**Crystals of space group P-4m2 compared by elastic constant C44, volume per atom and elastic constant C33**

This table covers 12 crystals of space group P-4m2. Their elastic constant C44, volume per atom and elastic constant C33 were calculated in SevenNet at the SevenNet-0 level.

| crystal | C44 (GPa) | volume per atom (Å³) | C33 (GPa) |
|---|---|---|---|
| Rb3K3Ag2O2 | 9.6 | 33.2 | 36 |
| SiSn3 | 16.5 | 31.7 | 68 |
| In2SbP | 14.0 | 31.3 | 59 |
| SiGe3 | 24.4 | 22.7 | 90 |
| Al2Ga4As3P3 | 38.2 | 22.2 | 112 |
| Zr3HfS8 | 7.1 | 20.7 | 156 |
| B2SbAs | 65.5 | 16.1 | 169 |
| Fe2Co3Au3 | 33.0 | 14.0 | 195 |
| FeNi3Pd3Pt | 68.5 | 13.4 | 222 |
| Fe2Co3Pt3 | 52.3 | 13.1 | 240 |
| ZrHfNb2O8 | 14.9 | 11.3 | 196 |
| Fe2Co3Ni3 | 69.6 | 11.1 | 205 |

In this set, the elastic constant C44 is highest for Fe2Co3Ni3 (69.6 GPa) and lowest for Zr3HfS8 (7.1 GPa). On the whole, entries whose elastic constant C33 is higher also show a higher elastic constant C44. Despite an elastic constant C33 of 196 GPa, higher than the 112 GPa of Al2Ga4As3P3, ZrHfNb2O8 has an elastic constant C44 of 14.9 GPa, which is lower than the 38.2 GPa of Al2Ga4As3P3. Averaged over the 4 entries that contain iron, the elastic constant C44 is 55.8 GPa. For the rest it is 23.8 GPa.